In the table that follows, each of 7 point defects in crystals that contain lanthanum is listed with its density of states near the Fermi level and distance to the site's neighbours, as calculated in the unnamed plane-wave code with PBE.

```
crystal   crystal structure                      defect  DOS within 0.4 eV of the Fermi level (states/eV per atom)  mean distance to neighbours (Å)
LaY                    P3m1                     12.5% K                                                      1.595                           3.7476
La5Sb3             P6_3/mcm  Ge-doped, cell of 32 atoms                                                      1.051                           3.4719
LaZn              CsCl type  Sr-doped, cell of 32 atoms                                                      0.978                           3.3144
La7Ni3               P6_3mc                    8.33% Pd                                                      1.187                           3.0237
LaAl3Ag                I4mm  Si-doped, cell of 45 atoms                                                      0.318                           2.6274
LaCu2Ge2             I4/mmm                      25% Si                                                      0.289                           2.4117
La2C3                 I-43d   P-doped, cell of 40 atoms                                                      0.546                           1.7894
```

Broadly speaking, the crystals with a larger distance to the site's neighbours are also those with a higher density of states near the Fermi level, though the link is a tendency rather than a rule. Ge-doped La5Sb3 and La7Ni3 with 8.33% Pd go against this tendency. Ge-doped La5Sb3 has the larger distance to the site's neighbours (3.4719 Å against 3.0237 Å), yet its density of states near the Fermi level is lower: 1.051 states/eV per atom against 1.187 states/eV per atom. The distance to the site's neighbours ranges from 1.7894 Å for P-doped La2C3 up to 3.7476 Å for LaY with 12.5% K.